Listed: electron affinity, band gap and ionisation energy of 12 films that contain gallium, computed with LDA in GPAW. Structures were relaxed beforehand with PBEsol, not with the method used here.

```
crystal,crystal structure,film,electron affinity (eV),band gap (eV),ionisation energy (eV)
Al2GaAs2P(11-20),P3m1,7.9 Å,4.5,1.073,5.55
Al2GaAs3(11-20),P3m1,8.0 Å,4.3,1.050,5.32
AgGaS2(110),I-42d,12.0 Å,4.6,1.523,6.17
Ga2HgSe2(010),C2/m,5.6 Å,4.7,0.600,5.26
Ga2AsP(11-20),P3m1,5.9 Å,4.7,0.846,5.58
Al2GaP2N(100),Imm2,7.2 Å,4.8,0.606,5.41
Al3Ga5In2N10(11-20),–,"8 Å, In at the surface",4.4,1.406,5.84
GaHO2(010),Pnma,4.5 Å,5.9,2.651,8.59
GaCuS2(11-20),P3m1,3.7 Å,3.8,1.962,5.77
LiGaO2(100),Pna2_1,10.8 Å,4.1,1.916,6.03
AlGa3O6(100),–,"12 Å, Al at the surface",4.5,2.552,7.09
Ga2AsN(11-20),–,"7 Å, As at the surface",4.6,0.578,5.17
```

A tendency is seen: as the band gap rises, the ionisation energy mostly rises with it. Against this trend, the ionisation energy of GaCuS2(11-20) (5.77 eV) is lower than that of AgGaS2(110) (6.17 eV), even though the band gap of GaCuS2(11-20) (1.962 eV) is larger than that of AgGaS2(110) (1.523 eV).